### Crystals of two elements compared by formation energy and mean nearest-neighbour distance

Calculations with SevenNet-0 in SevenNet give the formation energy and mean nearest-neighbour distance of 11 crystals of two elements, collected in the table below. The column for mean atomic mass is the exception here: it is read off the formula, not computed.

```
crystal,formation energy (eV/atom),mean atomic mass (u),mean nearest-neighbour distance (Å)
LiC6 (P6/mmm),-0.114,11.3,1.57
TiO2 (C222_1),-3.040,26.6,1.82
Cu2O (P4_32_12),-0.391,47.7,1.88
CoS2 (Pa-3),-0.348,41.0,2.19
Ge11C (Cm),0.190,67.6,2.33
Si4Ge (Cm),-0.006,37.0,2.37
CoCu3 (Cmmm),0.119,62.4,2.48
CrNi3 (I4/mmm),-0.059,57.0,2.49
HfNi3 (P6_3/mmc),-0.517,88.6,2.53
ZrAs (NiAs type),-1.140,83.1,2.76
MgSn3 (Cmmm),-0.030,95.1,3.30
```

By and large, the larger the mean nearest-neighbour distance, the higher the mean atomic mass. The tendency has exceptions, among them Si4Ge and Cu2O. Although the mean nearest-neighbour distance of Si4Ge is larger, at 2.37 Å against 1.88 Å, its mean atomic mass is lower: 37.0 u against 47.7 u. Looking at mean nearest-neighbour distance alone, MgSn3 leads with 3.30 Å, and LiC6 trails with 1.57 Å.